**Crystals of four elements, calculated transverse speed of sound, formation energy and minimum optical phonon frequency**

Calculated transverse speed of sound, formation energy and minimum optical phonon frequency for 18 crystals of four elements. Method SevenNet-0, program SevenNet 0.13.0. Mean atomic mass is not a calculated result. It follows from the formula.

```
crystal      structure  transverse speed of sound (km/s)  mean atomic mass (u)  formation energy (eV/atom)  min. optical phonon at Γ (cm⁻¹)
Li2TaPO6           R-3                               4.4                  32.2                     -2.3269                            125.0
ZrHfCN          P4/mmm                               3.6                  73.9                     -1.3928                            130.8
La3TiAl2O9        Cmmm                               3.4                  44.2                     -3.2916                            -60.0
Mg2GaIn3O8        R-3m                               3.1                  42.2                     -1.9486                             76.2
Sr2TiN2Cl2      I4/mmm                               2.9                  46.0                     -1.7390                           -384.6
TaNbAg2O6          R-3                               2.6                  58.6                     -1.9054                           -127.2
SrCaTa2O6         Amm2                               2.6                  58.6                     -2.7663                             66.1
Sr2LiRuO6         I4/m                               2.5                  37.9                     -1.9150                             64.9
Zr2VRu3Si3        Amm2                               2.5                  69.0                     -0.8094                             97.4
CrW2MoN4         P-3m1                               2.4                  71.5                     -0.4030                           -138.6
Co3Pd3Si2Ge        P-6                               2.4                  69.4                     -0.5004                             92.8
Al4Ni2RhRu        R-3m                               2.3                  53.7                     -0.8134                             93.3
HfCo2Si4Ge          Pm                               2.3                  60.2                     -0.3541                             72.8
ZrHf2CN            R3m                               2.3                  94.8                     -1.1436                             62.9
MnGaNiRh          Pmmm                               2.1                  71.6                     -0.3615                             90.0
TaCo5IrMo         Amm2                               2.0                  95.5                     -0.2180                             67.8
CoNi2RuSi8         R3m                               1.7                  41.8                     -0.4193                             41.7
Hf2NiPtGe2         R3m                               1.6                 126.0                     -0.8228                             53.6
```

Crystals with a higher transverse speed of sound mostly have a lower formation energy. CrW2MoN4 and Hf2NiPtGe2 go against the trend. Transverse speed of sound: 2.4 km/s and 1.6 km/s. Formation energy: -0.4030 eV/atom and -0.8228 eV/atom, so the formation energy of CrW2MoN4 is higher. ZrHfCN against SrCaTa2O6 is a further case. The transverse speed of sound of ZrHfCN is higher (3.6 km/s against 2.6 km/s), while its formation energy, at -1.3928 eV/atom, is higher than the -2.7663 eV/atom found for SrCaTa2O6. The highest transverse speed of sound belongs to Li2TaPO6 (4.4 km/s) and the lowest to Hf2NiPtGe2 (1.6 km/s). Convention for the table: imaginary phonon frequencies are given with a negative sign. Their presence indicates that the structure is not stable in this form. Caveat: some of these crystals exist only on paper, and calculations of this kind do not show which of them can be made.